For 14 crystals of space group R3m the calculated band gap and mean nearest-neighbour distance are given below. The calculations used r2SCAN and were run in the unnamed plane-wave code. The mean atomic mass needs no calculation, since it follows from the formula of each crystal.

```
crystal       band gap (eV)  mean nearest-neighbour distance (Å)  mean atomic mass (u)
AlGaIn3Sb5             0.00                                 2.74                   105
Zn2AlGaIn2O8           2.01                                 1.96                    42
Hg5Te3Se2              0.00                                 2.74                   154
HfNb2VC4               0.00                                 2.20                    58
Co3Ni3Pd               0.00                                 2.46                    66
AlGa4P4N               0.60                                 2.23                    44
KClO3                  5.53                                 1.77                    25
GaCdSbTe               0.26                                 2.71                   108
Be3HgTe2S2             1.18                                 2.32                    68
Mg2Pb2As3P             0.00                                 2.61                    90
BaSrZr2O6              3.83                                 2.24                    50
AlCdSbTe               1.44                                 2.70                    97
InHgPSe                0.23                                 2.54                   106
CdGeAsP                0.00                                 2.45                    73
```

Broadly, a larger mean nearest-neighbour distance comes with a higher mean atomic mass in this table, although the pattern is not strict. The tendency does not hold for AlCdSbTe and InHgPSe. Although AlCdSbTe has the larger mean nearest-neighbour distance, 2.70 Å compared with 2.54 Å, its mean atomic mass of 97 u is lower than the 106 u of InHgPSe.